Calculated density of states near the Fermi level and maximum atomic spin moment for point defects in crystals that contain nickel

Below are 8 point defects in crystals that contain nickel with their density of states near the Fermi level and maximum atomic spin moment, each calculated with r2SCAN using VASP. Crystal structures come from a prior relaxation with PBEsol.

| crystal | crystal structure | defect | DOS within 0.4 eV of the Fermi level (states/eV per atom) | max. spin moment of an atom (μB) |
|---|---|---|---|---|
| MnNi3 | Cu3Au type | Pd-doped, cell of 32 atoms | 0.6 | 3.610 |
| Ni | fcc | 12.5% Mn | 0.9 | 3.544 |
| Fe5CoNi2Pt2 | Pmm2 | 20% Cu | 0.6 | 3.186 |
| ZnAl4Ni | I422 | Mn-doped, cell of 24 atoms | 0.4 | 2.525 |
| Ni7Ag | Fm-3m | 14.3% Co | 1.1 | 2.039 |
| Al2NiO4 | spinel | Ag-doped, cell of 28 atoms | 0.3 | 1.813 |
| NiO | rock salt | 25% Li | 0.2 | 1.488 |
| Ga2NiS4 | – | S vacancy (4-fold site), sheet, cell of 27 atoms | 0.2 | 1.293 |

- The largest maximum atomic spin moment belongs to Pd-doped MnNi3, the smallest to the S vacancy in Ga2NiS4.
- The maximum atomic spin moment tends to be larger where the density of states near the Fermi level is higher.
- Ni7Ag with 14.3% Co runs against this: its density of states near the Fermi level is higher than that of Pd-doped MnNi3 (1.1 states/eV per atom against 0.6 states/eV per atom), but its maximum atomic spin moment is smaller (2.039 μB against 3.610 μB).